# Computed lattice parameter a and minimum optical phonon frequency for crystals of space group Pm that contain carbon

This table contains lattice parameter a and minimum optical phonon frequency of 12 crystals of space group Pm that contain carbon, computed at the SevenNet-l3i5 level with SevenNet.

| crystal | a (Å) | min. optical phonon at Γ (cm⁻¹) |
|---|---|---|
| ZrSi3Ge2C2 | 5.34 | 62.3 |
| Zr4Nb2CN5 | 5.64 | 100.9 |
| Hf4Cr2C3N3 | 5.43 | 74.6 |
| Ti2Ta3NbC6 | 5.44 | 92.2 |
| V2WCN2 | 4.96 | -68.3 |
| Si8Ge3C5 | 6.47 | 78.3 |
| Zr2Hf4C3N3 | 5.66 | 94.1 |
| TiTaNbC3 | 5.44 | 103.4 |
| Si5SnPbC5 | 5.38 | -33.7 |
| NbSi5SnC5 | 5.35 | 57.1 |
| Si3C | 6.18 | 96.3 |
| Nb2WCN2 | 5.27 | 69.0 |

The lattice parameter a ranges from 4.96 Å for V2WCN2 to 6.47 Å for Si8Ge3C5. Crystals with a higher minimum optical phonon frequency mostly have a larger lattice parameter a as well. One exception is given by TiTaNbC3 and Si8Ge3C5, with values of minimum optical phonon frequency of 103.4 cm⁻¹ and 78.3 cm⁻¹ and values of lattice parameter a of 5.44 Å and 6.47 Å. Here the crystal with the higher minimum optical phonon frequency, TiTaNbC3, has the smaller lattice parameter a. Imaginary phonon frequencies are listed as negative values in the table. Where such values occur, the structure is not stable in the given form. Calculations of this kind leave open whether all of these crystals can be made, and some of them exist only on paper.